# Table of Young's modulus, maximum zone-centre phonon frequency without LO shift, elastic constant C11 and volume per atom for crystals that contain lead

For 16 crystals that contain lead, Young's modulus, maximum zone-centre phonon frequency without LO shift, elastic constant C11 and volume per atom were computed with MACE-MPA-0, using MACE 0.3.16, and are collected below.

```json
[
  {"crystal": "CsPbBr3", "structure": "cubic perovskite", "Young's modulus (GPa)": 21, "max. phonon at Γ, no LO shift (cm⁻¹)": 79.5, "C11 (GPa)": 44.87, "volume per atom (Å³)": 43.477},
  {"crystal": "AlAgPbTe4", "structure": "I-4", "Young's modulus (GPa)": 18, "max. phonon at Γ, no LO shift (cm⁻¹)": 277.4, "C11 (GPa)": 23.62, "volume per atom (Å³)": 35.572},
  {"crystal": "Cd3PbTe4", "structure": "Pm-3m", "Young's modulus (GPa)": 48, "max. phonon at Γ, no LO shift (cm⁻¹)": 93.7, "C11 (GPa)": 74.22, "volume per atom (Å³)": 30.632},
  {"crystal": "Pb4TeSeS2", "structure": "R3m", "Young's modulus (GPa)": 56, "max. phonon at Γ, no LO shift (cm⁻¹)": 238.1, "C11 (GPa)": 71.50, "volume per atom (Å³)": 29.944},
  {"crystal": "MgSnPbSe3", "structure": "P3m1", "Young's modulus (GPa)": 58, "max. phonon at Γ, no LO shift (cm⁻¹)": 236.7, "C11 (GPa)": 73.18, "volume per atom (Å³)": 26.346},
  {"crystal": "CoPb2TeSe2", "structure": "P3m1", "Young's modulus (GPa)": 42, "max. phonon at Γ, no LO shift (cm⁻¹)": 177.7, "C11 (GPa)": 76.14, "volume per atom (Å³)": 25.182},
  {"crystal": "Ga2HgPb2O6", "structure": "R-3m", "Young's modulus (GPa)": 31, "max. phonon at Γ, no LO shift (cm⁻¹)": 675.7, "C11 (GPa)": 99.44, "volume per atom (Å³)": 17.655},
  {"crystal": "Ba3ZrPb2O9", "structure": "P-3m1", "Young's modulus (GPa)": 160, "max. phonon at Γ, no LO shift (cm⁻¹)": 700.8, "C11 (GPa)": 198.74, "volume per atom (Å³)": 16.087},
  {"crystal": "Li4ZnRh2Pb", "structure": "R3m", "Young's modulus (GPa)": 64, "max. phonon at Γ, no LO shift (cm⁻¹)": 385.9, "C11 (GPa)": 115.06, "volume per atom (Å³)": 15.153},
  {"crystal": "HfNbPb2O6", "structure": "I4mm", "Young's modulus (GPa)": 93, "max. phonon at Γ, no LO shift (cm⁻¹)": 693.6, "C11 (GPa)": 179.61, "volume per atom (Å³)": 14.453},
  {"crystal": "TaPbAsO6", "structure": "P312", "Young's modulus (GPa)": 109, "max. phonon at Γ, no LO shift (cm⁻¹)": 715.3, "C11 (GPa)": 206.87, "volume per atom (Å³)": 14.341},
  {"crystal": "NbPbO3", "structure": "cubic perovskite", "Young's modulus (GPa)": 128, "max. phonon at Γ, no LO shift (cm⁻¹)": 409.2, "C11 (GPa)": 269.04, "volume per atom (Å³)": 13.952},
  {"crystal": "TaRuPb2O6", "structure": "P4/mmm", "Young's modulus (GPa)": 150, "max. phonon at Γ, no LO shift (cm⁻¹)": 663.6, "C11 (GPa)": 269.98, "volume per atom (Å³)": 13.446},
  {"crystal": "LiOsPb2O6", "structure": "Fm-3m", "Young's modulus (GPa)": 69, "max. phonon at Γ, no LO shift (cm⁻¹)": 725.7, "C11 (GPa)": 92.14, "volume per atom (Å³)": 12.943},
  {"crystal": "MgPt6PbO8", "structure": "Pm-3", "Young's modulus (GPa)": 165, "max. phonon at Γ, no LO shift (cm⁻¹)": 525.5, "C11 (GPa)": 268.09, "volume per atom (Å³)": 12.381},
  {"crystal": "Li6PbO5", "structure": "I4mm", "Young's modulus (GPa)": 110, "max. phonon at Γ, no LO shift (cm⁻¹)": 599.1, "C11 (GPa)": 139.52, "volume per atom (Å³)": 10.425}
]
```

Range of elastic constant C11: from 23.62 GPa for AlAgPbTe4 up to 269.98 GPa for TaRuPb2O6. Set side by side, Young's modulus and elastic constant C11 mostly move in the same direction, a higher Young's modulus going with a higher elastic constant C11. An exception is MgSnPbSe3 against Ga2HgPb2O6. Its Young's modulus is higher (58 GPa against 31 GPa), yet its elastic constant C11 is lower (73.18 GPa against 99.44 GPa).